Defect formation energy and maximum shift of a host atom of point defects in crystals that contain indium

Each row gives defect formation energy and maximum shift of a host atom for one of 11 point defects in crystals that contain indium. The values come from MACE-MPA-0 calculations in MACE.

```
crystal     crystal structure                                                      defect  defect formation energy (eV)  max. shift of a host atom (Å)
InAlN2                   P3m1                         Al-on-In antisite, cell of 36 atoms                        -3.193                           0.23
In4Te3                   R-3m                            O interstitial, cell of 29 atoms                        -2.098                           0.87
Y2Sc2InN5                C2/m                          Sc-on-Y antisite, cell of 30 atoms                        -0.413                           0.08
AlIn2As2P                  Cm  P-on-As antisite (next to 2 Al and 2 In), cell of 36 atoms                        -0.050                           0.10
In4Sb3As                P-43m                         Sb-on-As antisite, cell of 32 atoms                         0.212                           0.13
InAs              zinc blende                            H interstitial, cell of 33 atoms                         1.240                           0.69
Al2GaIn2P5                 Cm            P-on-In antisite (site 2 of 2), cell of 30 atoms                         1.729                           0.26
YScInN3                  P3m1                            N interstitial, cell of 25 atoms                         2.562                           0.67
In5CuO8                 F-43m                  In vacancy (6-fold site), cell of 27 atoms                         3.612                           0.48
ScInN2                 P4/mmm                          N-on-In antisite, cell of 32 atoms                         4.297                           0.49
Al3InN4                  P3m1                   N vacancy (site 1 of 4), cell of 31 atoms                         5.165                           0.07
```

The highest defect formation energy is found for the N vacancy in Al3InN4, with 5.165 eV. The lowest is found for the Al-on-In antisite in InAlN2, with -3.193 eV. Knowing the defect formation energy of a crystal here says little about its maximum shift of a host atom. The defects are neutral. Their energies are for atoms exchanged with the pure elements.